Results for point defects in crystals that contain cadmium: maximum gap near the Fermi level and change in volume per atom

The table lists the maximum gap near the Fermi level and change in volume per atom of 9 point defects in crystals that contain cadmium. All values were calculated with PBE+D3 in SIESTA.

| crystal | crystal structure | defect | max. gap near the Fermi level (eV) | change in volume (%) |
|---|---|---|---|---|
| Cd5Te3Se2 | I-4m2 | 20% Sb | 0.45 | 4.785 |
| Cd4SeS3 | P-43m | Sb-doped, cell of 32 atoms | 0.45 | 1.986 |
| Zn2CdS3 | I-4m2 | In-doped, cell of 30 atoms | 1.54 | 1.673 |
| ZnCd2SeS2 | Imm2 | 10% In | 0.93 | 1.493 |
| MgCdI2Br2 | Pmm2 | 12.5% Te | 1.65 | 1.201 |
| CsCdF3 | cubic perovskite | In-doped, cell of 40 atoms | 2.85 | 1.073 |
| Cd3Te2Se | I-4m2 | 11.1% Cl | 0.62 | 0.712 |
| Cd4Se3S | Cm | 16.7% As | 0.59 | −0.367 |
| Zn2CdO3 | P3m1 | Ga-doped, cell of 36 atoms | 0.21 | −1.665 |

The change in volume per atom is largest for Cd5Te3Se2 with 20% Sb and smallest for Ga-doped Zn2CdO3. The values are 4.785 % and −1.665 %. The table shows no clear relation between the maximum gap near the Fermi level and the change in volume per atom.